For 9 point defects in crystals that contain arsenic, distance to the site's neighbours and change in volume per atom were calculated with PBE in the unnamed plane-wave code and are tabulated below.

```
crystal      crystal structure                                                             defect  mean distance to neighbours (Å)  change in volume (%)
Ga2In2AsPN2                 Pm                                          O-doped, cell of 24 atoms                           1.9895                 1.323
In2AsN                     R3m  O-doped, −2% biaxial strain in the (0001) plane, cell of 28 atoms                           2.3397                 0.208
AlBAs2                   P-4m2                                                           6.25% Si                           2.4280                 1.555
Ga7Sb6As                   R3m                                          P-doped, cell of 42 atoms                           2.4514                -1.700
Al2In2AsP3                Pmm2                                         Cd-doped, cell of 32 atoms                           2.5781                 1.386
Ga3InAs4                  Amm2                                         Hg-doped, cell of 32 atoms                           2.6137                -0.164
Ta4As3P                     C2                                                             25% Ge                           2.6465                 0.710
In3Sb2As                  Imm2                                         Te-doped, cell of 30 atoms                           2.9757                 2.420
LaAs                 rock salt                                                           6.25% Ca                           3.1125                -0.320
```

No clear link between the change in volume per atom and the distance to the site's neighbours appears here. Mean change in volume per atom: -0.180 % for the 3 crystals that contain gallium, 0.993 % for the others.